On the density, elastic constant C33 and Young's modulus of crystals of four elements

Listed below are the density, elastic constant C33 and Young's modulus of 8 crystals of four elements, each of them calculated at the PET-MAD-S 1.6 level with UPET 0.3.1.

| crystal | structure | density (g/cm³) | C33 (GPa) | Young's modulus (GPa) |
|---|---|---|---|---|
| Cs2AuSbBr6 | P4/mmm | 4.872 | 22.12 | 24.0 |
| Rb2SnPbI6 | P4/mmm | 4.248 | 38.47 | 18.3 |
| Mg2Zn3BeTe6 | P3m1 | 4.838 | 87.00 | 52.5 |
| Mg3Cd5SeS7 | R3m | 3.931 | 93.81 | 45.0 |
| GeSnTeS | P4/mmm | 5.500 | 143.41 | 74.8 |
| NaScW2O8 | I-4 | 6.674 | 144.55 | 80.3 |
| InAuPd2Sn | P3m1 | 10.990 | 193.42 | 79.1 |
| Hf2TaNbN4 | P3m1 | 12.913 | 548.12 | 436.3 |

The highest elastic constant C33 in the table is found for Hf2TaNbN4, namely 548.12 GPa, and the lowest for Cs2AuSbBr6, namely 22.12 GPa. Looking across the table, the Young's modulus is mostly higher where the elastic constant C33 is higher, even if this does not hold for every pair of crystals. Rb2SnPbI6 runs against this tendency: its elastic constant C33 of 38.47 GPa is higher than that of Cs2AuSbBr6 (22.12 GPa), yet its Young's modulus, 18.3 GPa, is lower than the 24.0 GPa found for Cs2AuSbBr6.